For 19 crystals of space group Amm2, the density, volume per atom and formation energy were computed at the PBEsol level with the unnamed code. The values are given in the table. Unlike the other columns, the mean atomic mass was derived from the formula rather than calculated.

\begin{tabular}{lrrrr}
\hline
crystal & density (g/cm³) & volume per atom (Å³) & mean atomic mass (u) & formation energy (eV/atom) \\
\hline
KScTi2O6 & 3.91 & 11.70 & 28 & -2.976 \\
FeNiB2 & 7.30 & 7.74 & 34 & -0.398 \\
K2TiTeO6 & 4.71 & 12.34 & 35 & -1.886 \\
LiGaS2 & 3.13 & 18.68 & 35 & -0.953 \\
KScZr2O6 & 4.32 & 13.93 & 36 & -3.098 \\
MgHgH3F & 5.74 & 11.90 & 41 & -0.551 \\
MgHfTiO5 & 5.60 & 12.26 & 41 & -3.183 \\
BaNb6O16 & 5.27 & 13.03 & 41 & -2.781 \\
Al4As3P & 3.40 & 22.22 & 45 & -0.467 \\
KLaRu2O6 & 6.59 & 12.00 & 48 & -1.734 \\
KScHf2O6 & 6.52 & 13.67 & 54 & -3.137 \\
Mg6AuSb & 4.50 & 21.44 & 58 & -0.195 \\
MnCoNi6 & 9.11 & 10.62 & 58 & -0.007 \\
WMo4C5 & 10.23 & 10.18 & 63 & -0.232 \\
Cs2HgGeCl6 & 4.25 & 29.34 & 75 & -1.339 \\
W4Si7Ge & 10.26 & 13.55 & 84 & -0.386 \\
TiTaGe2 & 9.64 & 16.11 & 94 & -0.367 \\
Pd4Pt2Si3 & 11.79 & 14.08 & 100 & -0.771 \\
La2AuPt3Si4 & 10.47 & 18.60 & 117 & -0.991 \\
\hline
\end{tabular}

Crystals with a higher density mostly showed a higher mean atomic mass as well. One deviation concerned FeNiB2 and Cs2HgGeCl6. Although FeNiB2 had the higher density, with 7.30 g/cm³ against 4.25 g/cm³, its mean atomic mass (34 u) was lower than that of Cs2HgGeCl6 (75 u).

The comparison of Cs2HgGeCl6 and FeNiB2 showed that the heavier atoms of Cs2HgGeCl6 were outweighed by the room they occupied. Its volume per atom was 29.34 Å³, against 7.74 Å³, and since density is mean atomic mass divided by volume per atom, Cs2HgGeCl6 was the less dense of the two. Along the series KScTi2O6 3.91 g/cm³, KScZr2O6 4.32 g/cm³, KScHf2O6 6.52 g/cm³, in which one element was replaced by the next one down its group, the density rose at every step. The mean atomic mass of KScZr2O6 (36 u) and that of Cs2HgGeCl6 (75 u) differed clearly, although their density was nearly the same, at 4.32 g/cm³ and 4.25 g/cm³. The calculations placed Pd4Pt2Si3 at the top of the range in density, with 11.79 g/cm³, and LiGaS2 at the bottom, with 3.13 g/cm³.